**A table of density of states near the Fermi level, surface energy and work function for films that contain tantalum**

In the following table, 12 films that contain tantalum are compared by their density of states near the Fermi level, surface energy and work function, each value calculated with PBEsol in CP2K.

```
crystal         crystal structure    film  DOS within 0.2 eV of the Fermi level (states/eV per atom)  surface energy (J/m²)  work function (eV)
Ta4GaSe8(001)               F-43m   5.2 Å                                                      0.665                   0.47               4.737
Ta2NbC3(001)                 Immm  19.0 Å                                                      0.369                   3.83               4.355
TaW2Mo(010)                  Cmm2   9.0 Å                                                      0.681                   3.28               4.948
Ta2AsP(010)                  Imm2   8.5 Å                                                      0.661                   2.88               4.838
TaW3(110)                   Fm-3m   4.5 Å                                                      0.885                   3.38               4.647
Ta3Co2Mo(110)                Fmm2   4.2 Å                                                      1.146                   3.11               4.180
TaW(010)                     Cmme   6.9 Å                                                      0.960                   3.21               5.120
TiTa2W2C5(110)             I4/mmm   8.8 Å                                                      0.442                   1.70               3.936
TaNbW2Mo2(010)               Amm2   6.8 Å                                                      0.937                   3.27               5.038
HfTaC2(110)                P4/mmm   6.8 Å                                                      0.265                   1.87               3.664
Hf2TaC3(10-10)              P-3m1   5.6 Å                                                      0.326                   3.98               3.866
TaSiGe(0001)               P3_212   4.4 Å                                                      0.559                   2.05               4.561
```

A tendency can be seen for the work function to be larger in crystals whose density of states near the Fermi level is higher. Ta3Co2Mo(110) and Ta2AsP(010) run against this tendency: the density of states near the Fermi level of Ta3Co2Mo(110) is higher (1.146 states/eV per atom against 0.661 states/eV per atom), yet its work function is smaller (4.180 eV against 4.838 eV). Averaged over the 4 crystals that contain carbon, the density of states near the Fermi level is 0.351 states/eV per atom. For the remaining crystals the mean is 0.812 states/eV per atom.